Using Quantum ESPRESSO 7.5 with PBE, we calculated the density of states near the Fermi level and formation energy of 12 crystals that contain lead. Here are the numbers. The mean atomic mass in the table comes straight from the formula, not from the calculations.

| crystal | DOS within 0.2 eV of the Fermi level (states/eV per atom) | formation energy (eV/atom) | mean atomic mass (u) |
|---|---|---|---|
| AuRhPb4 (I422) | 0.538 | −0.0494 | 188.1 |
| Pb4P (I4/mmm) | 0.439 | 0.0976 | 172.0 |
| HgPbTe2 (R-3m) | 0.360 | −0.1764 | 165.7 |
| Ta2ZnPb (Pmmm) | 0.579 | 0.4377 | 158.6 |
| SiSn5Pb4 (R3m) | 0.230 | 0.1857 | 145.0 |
| Ge2SnPb2 (R3m) | 0.236 | 0.2161 | 135.7 |
| YAgPb (P-62m) | 0.164 | −0.4180 | 134.7 |
| Ca2SnPb3Sb2 (P-4m2) | 0.569 | −0.3679 | 133.0 |
| LaPbP (P-6m2) | 0.542 | −0.5147 | 125.7 |
| LaAlPb (I4_1md) | 0.464 | −0.3761 | 124.4 |
| HgPbO2 (Pmma) | 0.232 | −0.5280 | 109.9 |
| Li2PbSbN (P4/mmm) | 0.652 | 0.0204 | 71.4 |

The highest density of states near the Fermi level in the table belongs to Li2PbSbN (0.652 states/eV per atom), and the lowest to YAgPb (0.164 states/eV per atom). Comparing the formation energy with the density of states near the Fermi level across the table shows no clear pattern.